**Work function and density of states near the Fermi level of films with (010) faces that contain silicon**

The following table covers 11 films with (010) faces that contain silicon. Their work function and density of states near the Fermi level are not measured values but results of rev-vdW-DF2 calculations that I carried out with VASP. Before these calculations, I relaxed the crystal structures with PBEsol.

```
crystal          crystal structure                     film  work function (eV)  DOS within 0.2 eV of the Fermi level (states/eV per atom)
HfTaSi(010)                   Ima2                   12.6 Å               3.764                                                        0.8
TiNbSi2(010)                  Immm                    8.9 Å               4.064                                                        0.6
TiPdSi2(010)                P2_1/m                    7.0 Å               4.693                                                        0.6
Co2CuAuSi4(010)                  –  11 Å, Au at the surface               4.515                                                        0.5
CoCuSi2(010)                     –  11 Å, Cu at the surface               4.225                                                        0.5
CoNiSi2(010)                Pmc2_1                   11.5 Å               4.475                                                        0.5
Ni2SiGe(010)                Pmc2_1                   11.3 Å               4.589                                                        0.5
Co2CuAgSi4(010)                  –  11 Å, Ag at the surface               3.934                                                        0.5
La2HgSi2Pb(010)               Imm2                    9.1 Å               3.449                                                        0.4
LiCo2CuSi4(010)                  –  11 Å, Li at the surface               2.750                                                        0.4
PtIrSi2(010)                Pmc2_1                   18.1 Å               4.923                                                        0.2
```

Among these crystals, the work function reaches its maximum of 4.923 eV for PtIrSi2(010) and its minimum of 2.750 eV for LiCo2CuSi4(010). No clear trend links the densities of states near the Fermi level in the table to the work functions.